Calculated band gap and electron affinity of single layers

Using r2SCAN in VASP, we calculated the band gap and electron affinity of 9 single layers, and the results are collected in the table below. Each structure had first been relaxed with PBE, a separate method from that used for the calculations themselves.

| crystal | band gap (eV) | electron affinity (eV) |
|---|---|---|
| PbO | 2.946 | 1.794 |
| In2TlI3 | 2.601 | 2.500 |
| Si2AsP | 2.077 | 3.819 |
| FeCl3 | 1.495 | 6.467 |
| Y2Ge2S5 | 1.265 | 5.665 |
| LaBiS2O | 1.152 | 4.264 |
| Ti2Se3S | 0.789 | 5.695 |
| VSeS | 0.635 | 5.437 |
| Cr3CoS4Br4 | 0.551 | 5.884 |

No crystal in the table has an electron affinity above that of FeCl3, which comes to 6.467 eV, and none falls below that of PbO, at 1.794 eV. On the whole, crystals with a larger band gap have a smaller electron affinity, though the rule is not strict. The comparison of FeCl3 with VSeS goes against the trend. With 1.495 eV to 0.635 eV, FeCl3 has the larger band gap, but with 6.467 eV to 5.437 eV, its electron affinity is the larger of the two. If the table is split in two, the 5 crystals that contain sulfur average 5.389 eV in electron affinity, while the remaining ones average 3.645 eV.